# Notes on volume per atom, Poisson's ratio, elastic constant C11 and bulk modulus of crystals that contain iron

I ran PBEsol calculations in GPAW for 6 crystals that contain iron and collected their volume per atom, Poisson's ratio, elastic constant C11 and bulk modulus in the table below.

```
crystal      structure  volume per atom (Å³)  Poisson's ratio  C11 (GPa)  bulk modulus (GPa)
VFeP      half-Heusler                 12.40           0.2834     372.42              232.18
NbFeSb    half-Heusler                 17.00           0.2928     341.07              184.04
GaFe3C           Pm-3m                 10.42           0.3172     522.48              264.78
LiTiFePt         F-43m                 12.88           0.3345     197.44              145.32
Fe3Ge       Cu3Au type                 11.63           0.3417     261.57              211.76
AlFe3       Cu3Au type                 11.80           0.3594     202.18              187.81
```

As a rule in this table, a higher bulk modulus goes together with a smaller volume per atom. One pair that does not fit is VFeP (bulk modulus 232.18 GPa, volume per atom 12.40 Å³) and Fe3Ge (bulk modulus 211.76 GPa, volume per atom 11.63 Å³). The bulk modulus of VFeP is higher, and still its volume per atom is larger. NbFeSb has the largest volume per atom in the table, 17.00 Å³, and GaFe3C has the smallest volume per atom, 10.42 Å³.